### Debye temperature, elastic constant C33 and shear modulus for a set of crystals of space group R-3m

Each row is one of 10 crystals of space group R-3m. The columns give the Debye temperature, elastic constant C33 and shear modulus. These are calculated values, obtained with LDA in CP2K.

\begin{tabular}{lrrr}
\hline
crystal & elastic Debye temperature (K) & C33 (GPa) & shear modulus (GPa) \\
\hline
GeBi2Se4 & 177 & 78.1 & 18 \\
CdPbSe2 & 215 & 93.2 & 28 \\
Pb2SeS & 231 & 90.0 & 36 \\
Cs2CdS2O6 & 284 & 48.5 & 23 \\
CaGe2 & 336 & 89.1 & 38 \\
As3P & 355 & 69.1 & 45 \\
SiGe & 468 & 184.4 & 62 \\
ZnGeN2 & 598 & 446.7 & 106 \\
ScInN2 & 608 & 376.6 & 116 \\
YAlN2 & 652 & 439.2 & 104 \\
\hline
\end{tabular}

The highest elastic constant C33 belongs to ZnGeN2 (446.7 GPa). The lowest elastic constant C33 belongs to Cs2CdS2O6 (48.5 GPa). Sorting by elastic constant C33 roughly sorts by shear modulus too. Crystals with a higher elastic constant C33 mostly have a higher shear modulus.

One exception is CdPbSe2. It has a higher elastic constant C33 than As3P (93.2 GPa against 69.1 GPa), but its shear modulus is lower (28 GPa against 45 GPa). Mean elastic constant C33: 420.8 GPa for the 3 crystals that contain nitrogen, 93.2 GPa for the others.